We calculated the ionisation energy and electron affinity of 7 single layers that contain selenium. The method was LDA, and the program was CP2K.

```
crystal      ionisation energy (eV)  electron affinity (eV)
GeSnSe2S2                      5.91                   5.684
Ge8Te5Se3                      4.27                   3.550
ScBiTe2Se                      5.62                   4.956
Bi2Se3                         5.96                   5.146
MnBi2Te2Se2                    5.12                   4.624
InBiSe3                        5.73                   5.293
Bi3SbSe6                       5.80                   5.128
```

Of all crystals listed, GeSnSe2S2 has the largest electron affinity (5.684 eV). Ge8Te5Se3 has the smallest electron affinity (3.550 eV). In this table, ionisation energy and electron affinity mostly rise together. A few crystals may depart from this. An example against the trend is Bi2Se3. Its ionisation energy of 5.96 eV exceeds the 5.91 eV of GeSnSe2S2. Its electron affinity of 5.146 eV is nonetheless smaller than that of GeSnSe2S2, which is 5.684 eV. Of the crystals listed, 3 contain tellurium. These have a mean electron affinity of 4.377 eV, compared with 5.313 eV for the remainder.